Results table: density of states near the Fermi level and surface energy of films that contain tantalum

The table below lists the density of states near the Fermi level and surface energy of 14 films that contain tantalum, calculated with PBE in VASP.

```
crystal,crystal structure,film,DOS within 0.2 eV of the Fermi level (states/eV per atom),surface energy (J/m²)
Ta2Mo(001),Fmmm,20.4 Å,0.965,2.494
TaNb5P6(010),Imm2,5.0 Å,0.907,2.643
TaW(110),CsCl type,9.2 Å,0.849,2.831
Ta2NbSi6(001),C222,13.2 Å,0.679,2.393
TaNb3AsP3(010),Cm,6.7 Å,0.608,2.455
ZrTaN2(11-20),P-6m2,7.7 Å,0.596,2.315
HfTaNb2C3(11-20),R3m,7.9 Å,0.594,3.006
TaNbC2(010),C2/m,4.7 Å,0.593,3.262
TaFeN2(11-20),P-6m2,7.4 Å,0.563,1.625
TaW2N3(11-20),P-6m2,5.8 Å,0.485,1.935
TaNi3(100),Pmmn,6.4 Å,0.463,2.182
Ta2SeC(11-20),P-6m2,9.5 Å,0.420,1.544
HfTa2O6(10-10),P-3m1,12.6 Å,0.384,0.423
Ta2NbSiC2(110),I4mm,8.7 Å,0.377,1.687
```

- By and large, density of states near the Fermi level increases along with surface energy across these crystals.
- One exception: TaNbC2(010) has the higher surface energy (3.262 J/m² against 2.494 J/m² for Ta2Mo(001)), yet its density of states near the Fermi level (0.593 states/eV per atom) is lower than that of Ta2Mo(001) (0.965 states/eV per atom).
- HfTaNb2C3(11-20) and Ta2NbSi6(001) form a further exception. HfTaNb2C3(11-20) has the higher surface energy (3.006 J/m² against 2.393 J/m²), yet its density of states near the Fermi level (0.594 states/eV per atom) is lower than that of Ta2NbSi6(001) (0.679 states/eV per atom).
- For Ta2Mo(001) and TaNb3AsP3(010), surface energy is almost identical at 2.494 J/m² and 2.455 J/m², whereas density of states near the Fermi level differs clearly, at 0.965 states/eV per atom and 0.608 states/eV per atom.